**Table: volume per atom, density and minimum direct gap of crystals that contain cadmium**

The table lists volume per atom, density and minimum direct gap for 10 crystals that contain cadmium. All values were calculated with PBEsol in VASP 6.6.1.

| crystal | volume per atom (Å³) | density (g/cm³) | minimum direct gap (eV) |
|---|---|---|---|
| CaMg2CdSe4 (Cm) | 28.6 | 3.746 | 1.9 |
| GaCdSbS4 (I-4) | 24.5 | 4.179 | 1.3 |
| Mg3Cd3Te5Se (Cm) | 32.6 | 4.779 | 1.2 |
| Mg5Cd3S8 (P-42m) | 23.3 | 3.181 | 2.3 |
| ZnCd3Se2S2 (Pm) | 24.9 | 5.203 | 0.8 |
| CdPb3Te4 (C2/m) | 31.8 | 8.132 | 1.0 |
| ZnCdH2F2 (Cmmm) | 11.6 | 5.200 | 1.2 |
| Cd2PbTe3 (P3m1) | 37.8 | 5.964 | 1.1 |
| CdPtCl6 (R-3) | 22.4 | 4.817 | 1.4 |
| Cd2Pb3Se5 (C2/m) | 26.0 | 7.927 | 1.0 |

Crystals with a larger minimum direct gap mostly have a lower density. CdPb3Te4 and ZnCd3Se2S2 are one exception. The minimum direct gap of CdPb3Te4 is larger (1.0 eV against 0.8 eV). But its density is higher (8.132 g/cm³ against 5.203 g/cm³). The minimum direct gap ranges from 0.8 eV for ZnCd3Se2S2 to 2.3 eV for Mg5Cd3S8. The mean minimum direct gap is 1.8 eV for the 3 crystals that contain magnesium, and 1.1 eV for the others.